# Crystals that contain oxygen: volume per atom, lattice thermal conductivity at 300 K and minimum optical phonon frequency

Listed here are 7 crystals that contain oxygen together with their volume per atom, lattice thermal conductivity at 300 K and minimum optical phonon frequency, each calculated with r2SCAN in the unnamed code.

```
crystal           volume per atom (Å³)  lattice thermal conductivity at 300 K (W/(m K))  min. optical phonon at Γ (cm⁻¹)
HgO (P3_221)                      16.8                                             1.48                             37.5
NaIO3 (P6_3)                      16.6                                             1.71                             87.2
HfO2 (Pca2_1)                     11.1                                            11.26                            122.0
SiO2 (I-42d)                      14.9                                            13.78                            142.2
LuPO4 (I4_1/amd)                  11.5                                            15.54                            120.0
Al2O3 (Cmc2_1)                    13.1                                            32.87                            163.5
Al2O3 (R-3c)                       8.5                                            35.96                            306.4
```

There is a general tendency for the lattice thermal conductivity at 300 K to be lower in crystals whose volume per atom is larger. Comparing Al2O3 (Cmc2_1) with HfO2 gives a counterexample. The volume per atom is larger for Al2O3 (Cmc2_1) (13.1 Å³ against 11.1 Å³), while the lattice thermal conductivity at 300 K is higher (32.87 W/(m K) against 11.26 W/(m K)). The largest volume per atom in the table belongs to HgO, at 16.8 Å³. The smallest belongs to Al2O3 (R-3c), at 8.5 Å³.